For each of 6 crystals of the WC type that contain nitrogen, the density, lattice parameter a, density of states near the Fermi level and minimum optical phonon frequency were calculated with PBEsol in VASP 6.6.1 and entered in the table below.

<table>
<tr><th>crystal</th><th>density (g/cm³)</th><th>a (Å)</th><th>DOS within 0.2 eV of the Fermi level (states/eV per atom)</th><th>min. optical phonon at Γ (cm⁻¹)</th></tr>
<tr><td>TaN</td><td>15.19</td><td>2.926</td><td>0.036</td><td>532.00</td></tr>
<tr><td>NbN</td><td>8.34</td><td>2.934</td><td>0.118</td><td>525.71</td></tr>
<tr><td>VN</td><td>6.45</td><td>2.712</td><td>0.153</td><td>576.70</td></tr>
<tr><td>WN</td><td>16.26</td><td>2.847</td><td>0.494</td><td>480.57</td></tr>
<tr><td>MoN</td><td>9.21</td><td>2.846</td><td>0.529</td><td>506.18</td></tr>
<tr><td>CrN</td><td>6.98</td><td>2.653</td><td>0.664</td><td>597.24</td></tr>
</table>

No crystal in the table exceeds NbN in lattice parameter a (2.934 Å), and none falls below CrN (2.653 Å). Sorting the table by lattice parameter a shows the density of states near the Fermi level decreasing for the most part. A departure from this is found for NbN and TaN. Although the lattice parameter a of NbN is larger (2.934 Å versus 2.926 Å), its density of states near the Fermi level is higher (0.118 states/eV per atom versus 0.036 states/eV per atom). Substituting one element down its group changes the lattice parameter a irregularly: VN 2.712 Å, NbN 2.934 Å, TaN 2.926 Å.